### Calculated volume per atom and density of crystals of space group Cm that contain sulfur

Listed are 16 crystals of space group Cm that contain sulfur together with their volume per atom and density. The values were calculated in MACE 0.3.16 with MACE-MPA-0+D3(BJ). No calculation enters the mean atomic mass, which is determined by the formula of each crystal.

| crystal | mean atomic mass (u) | volume per atom (Å³) | density (g/cm³) |
|---|---|---|---|
| W2SeS3 | 90 | 18.36 | 8.2 |
| Mg2Zn2SeS3 | 44 | 21.75 | 3.4 |
| W2Mo2SeS7 | 72 | 18.23 | 6.6 |
| Mg2Cd6Te3Se4S | 91 | 30.12 | 5.0 |
| Zr2SeS3 | 60 | 22.73 | 4.4 |
| Zr2Se3S | 75 | 23.96 | 5.2 |
| Ga4SeS3 | 57 | 22.85 | 4.1 |
| In3Sb3Te2SeS6 | 82 | 25.13 | 5.4 |
| NaLiY2S4 | 42 | 20.59 | 3.4 |
| Hf4Se5S3 | 100 | 22.99 | 7.3 |
| MnCdS2 | 58 | 23.18 | 4.1 |
| Cd4TeSe2S | 96 | 29.45 | 5.4 |
| Ga5InSe4S2 | 70 | 24.60 | 4.7 |
| In4Se3S | 91 | 29.39 | 5.1 |
| Zn3HgTe2S2 | 90 | 25.11 | 5.9 |
| Mo3Te2S4 | 75 | 19.49 | 6.4 |

Crystals with a higher mean atomic mass tend, on the whole, to have a higher density as well. One departure from this pattern concerns Mg2Cd6Te3Se4S and W2Mo2SeS7. The mean atomic mass of Mg2Cd6Te3Se4S is higher (91 u against 72 u), while its density is lower (5.0 g/cm³ against 6.6 g/cm³). Although its atoms are heavier, Mg2Cd6Te3Se4S is the less dense of the two, because they take up more room: a volume per atom of 30.12 Å³ against 18.23 Å³ for W2Mo2SeS7.